Band gap and formation energy of crystals that contain rubidium

We calculated the band gap and formation energy of 13 crystals that contain rubidium with LDA in SIESTA, and the results are listed below.

```
crystal             structure  band gap (eV)  formation energy (eV/atom)
RbLi2PbSe4               I4mm           0.00                      −0.890
Rb2TeBr3Cl3              Fmm2           1.59                      −1.544
Rb2TeBr5Cl               I4mm           1.49                      −1.501
RbCd2AsSe               I-4m2           0.00                      −0.374
RbHg2AsSe               I-4m2           0.00                      −0.279
CsRbW4N12               F-43m           0.00                      −0.065
Rb2Zn3TeN2             P6/mmm           0.83                      −0.301
RbSrLi2Se4               I4mm           0.00                      −1.345
RbY2AgF8                 P2/m           2.84                      −3.713
RbCaLi2Se4               I4mm           0.00                      −1.311
Rb2Mg5Sn3              I4/mmm           0.00                      −0.281
CsRbW4O12               F-43m           0.00                      −2.647
RbZnF3       cubic perovskite           4.22                      −2.920
```

No crystal here goes above the formation energy of CsRbW4N12, which is −0.065 eV/atom, or below that of RbY2AgF8, which is −3.713 eV/atom. If you sort the crystals by formation energy, the band gap generally falls as you go, if not at every single step. Rb2Zn3TeN2 goes against this: its formation energy is higher than that of CsRbW4O12 (−0.301 eV/atom against −2.647 eV/atom), yet its band gap is larger (0.83 eV against 0.00 eV).